All values in the table were calculated with LDA using VASP. They cover the Debye temperature, elastic constant C13 and Young's modulus of 8 crystals that contain silver.

```
crystal             elastic Debye temperature (K)  C13 (GPa)  Young's modulus (GPa)
AgPN2 (I-42d)                               554.1     179.96                    230
Hf2AgIrSn2 (R3m)                            278.8      91.98                    165
NiAg (WC type)                              336.9     114.26                    160
CoAgSb2 (P-3m1)                             263.2      81.15                    106
Ba2AgAuBi2 (P-6m2)                          180.6      25.12                     66
Mg2GaAgTe4 (I-42m)                          183.5      38.90                     40
Cu5AgCl6 (P3m1)                             188.2      62.10                     29
YInAg2Se4 (I-4)                             127.5      55.98                     21
```

The highest elastic constant C13 belongs to AgPN2 and the lowest elastic constant C13 to Ba2AgAuBi2. A higher elastic constant C13 mostly goes with a higher Debye temperature. YInAg2Se4 and Ba2AgAuBi2 do not follow this: YInAg2Se4 has the higher elastic constant C13 (55.98 GPa against 25.12 GPa), but its Debye temperature is lower (127.5 K against 180.6 K).